For 16 crystals that contain selenium, the band gaps given here were calculated with HSE06@PBE, using GPAW 26.7.0. Before these calculations, the structures were relaxed with PBEsol. The mean atomic mass is taken from the formula of each crystal, not from the calculations.

```
crystal       structure  band gap (eV)  mean atomic mass (u)
La2SeO6            C2/c           5.15                 50.31
Zn3CdSe4           Amm2           2.03                 78.05
Na3CaYSe4         P-43m           3.44                 57.09
MgPbSeS            P3m1           1.59                 85.63
Rb2Se      antifluorite           2.71                 83.30
Ca4SbAsSe          P3m1           1.78                 62.28
CsMgAgSe2         P-4m2           1.29                 84.61
BaTeSe               Cc           1.05                114.63
Cd6Te5Se             Cm           1.32                115.95
Ge2TeSe            R-3m           0.45                 87.96
Mg6TeSe4S          P3m1           2.40                 51.78
AlInHgSe4           I-4           1.76                 94.04
KLiSe2         P6_3/mmc           1.62                 51.00
GeSnSeS3             P1           2.72                 61.08
Pb6Te5Se           P2/m           0.75                163.35
Ga2SeS2              Cc           2.05                 56.51
```

Of all entries, Ge2TeSe has the smallest band gap at 0.45 eV, and La2SeO6 the largest at 5.15 eV. Where the mean atomic mass is higher, the band gap is mostly smaller.

For Rb2Se (mean atomic mass 83.30 u, band gap 2.71 eV) and KLiSe2 (mean atomic mass 51.00 u, band gap 1.62 eV), the tendency fails: the higher mean atomic mass belongs to Rb2Se, yet its band gap is larger. For the 5 crystals in the table that contain tellurium, the mean band gap comes to 1.19 eV. The remaining crystals have a mean of 2.38 eV.